Calculated density of states near the Fermi level and Fermi velocity of crystals of three elements

The values below are calculated with PBE in SIESTA 5.4.2 and cover the density of states near the Fermi level and Fermi velocity of 13 crystals of three elements. We use crystal structures that were previously relaxed with PBEsol.

```json
[
  {"crystal": "ZrTaCu", "structure": "I4mm", "DOS within 0.2 eV of the Fermi level (states/eV per atom)": 0.927, "mean Fermi velocity (×10⁵ m/s)": 3.3},
  {"crystal": "Al2CdPt", "structure": "P-3m1", "DOS within 0.2 eV of the Fermi level (states/eV per atom)": 0.511, "mean Fermi velocity (×10⁵ m/s)": 7.5},
  {"crystal": "NbMoAs2", "structure": "Pmm2", "DOS within 0.2 eV of the Fermi level (states/eV per atom)": 0.426, "mean Fermi velocity (×10⁵ m/s)": 4.0},
  {"crystal": "NbGe2Sn", "structure": "Pmm2", "DOS within 0.2 eV of the Fermi level (states/eV per atom)": 0.361, "mean Fermi velocity (×10⁵ m/s)": 3.7},
  {"crystal": "CoRuSi2", "structure": "P4mm", "DOS within 0.2 eV of the Fermi level (states/eV per atom)": 0.621, "mean Fermi velocity (×10⁵ m/s)": 2.7},
  {"crystal": "VMoC2", "structure": "R-3m", "DOS within 0.2 eV of the Fermi level (states/eV per atom)": 0.557, "mean Fermi velocity (×10⁵ m/s)": 5.1},
  {"crystal": "V2FeAu", "structure": "P4/mmm", "DOS within 0.2 eV of the Fermi level (states/eV per atom)": 1.329, "mean Fermi velocity (×10⁵ m/s)": 2.5},
  {"crystal": "AlCoAg2", "structure": "P3m1", "DOS within 0.2 eV of the Fermi level (states/eV per atom)": 0.637, "mean Fermi velocity (×10⁵ m/s)": 3.9},
  {"crystal": "VRuSi", "structure": "half-Heusler", "DOS within 0.2 eV of the Fermi level (states/eV per atom)": 1.491, "mean Fermi velocity (×10⁵ m/s)": 2.3},
  {"crystal": "TiMoC", "structure": "R3m", "DOS within 0.2 eV of the Fermi level (states/eV per atom)": 0.718, "mean Fermi velocity (×10⁵ m/s)": 2.6},
  {"crystal": "FeCoPt", "structure": "Imm2", "DOS within 0.2 eV of the Fermi level (states/eV per atom)": 1.063, "mean Fermi velocity (×10⁵ m/s)": 2.8},
  {"crystal": "TiNbRu2", "structure": "P4/mmm", "DOS within 0.2 eV of the Fermi level (states/eV per atom)": 0.751, "mean Fermi velocity (×10⁵ m/s)": 3.5},
  {"crystal": "HfTiGe2", "structure": "Cmmm", "DOS within 0.2 eV of the Fermi level (states/eV per atom)": 0.458, "mean Fermi velocity (×10⁵ m/s)": 3.9}
]
```

The highest density of states near the Fermi level belongs to VRuSi, with 1.491 states/eV per atom. At the other end, the density of states near the Fermi level of NbGe2Sn is lowest, with 0.361 states/eV per atom. A higher density of states near the Fermi level largely goes together with a lower Fermi velocity, though not for every pair of crystals. VMoC2 departs from this trend: its density of states near the Fermi level is higher than that of NbGe2Sn (0.557 states/eV per atom against 0.361 states/eV per atom), yet its Fermi velocity is higher (5.1 ×10⁵ m/s against 3.7 ×10⁵ m/s). The comparison of TiNbRu2 with CoRuSi2 yields another exception. Here TiNbRu2 shows the higher density of states near the Fermi level, 0.751 states/eV per atom against 0.621 states/eV per atom, and nonetheless its Fermi velocity is higher, 3.5 ×10⁵ m/s against 2.7 ×10⁵ m/s. Averaged over the 3 crystals that contain vanadium, the density of states near the Fermi level is 1.126 states/eV per atom, compared with 0.647 states/eV per atom for the rest.